The table lists the band gap, density and lattice parameter a of 10 crystals of space group R3m that contain nitrogen, calculated with LAK in VASP.

| crystal | band gap (eV) | density (g/cm³) | a (Å) |
|---|---|---|---|
| NaCNO | 4.8 | 2.03 | 3.5053 |
| NaSiNO | 0.4 | 2.05 | 3.6540 |
| MgSiN2 | 2.4 | 3.07 | 3.0833 |
| ScAlN2 | 3.6 | 3.27 | 3.2807 |
| AlBN2 | 4.2 | 3.29 | 2.8653 |
| YAlN2 | 2.5 | 4.13 | 3.4148 |
| YSc2Al2N5 | 0.9 | 4.59 | 3.1480 |
| GaAlN2 | 3.5 | 4.65 | 3.1573 |
| InAlN2 | 1.5 | 5.32 | 3.3302 |
| YSc2In2N5 | 1.8 | 6.18 | 3.3315 |

Knowing the lattice parameter a of a crystal in this table tells us little about its density. The lattice parameter a ranges from 2.8653 Å for AlBN2 to 3.6540 Å for NaSiNO. The 6 crystals that contain aluminium have a mean lattice parameter a of 3.1994 Å, the others a mean of 3.3935 Å.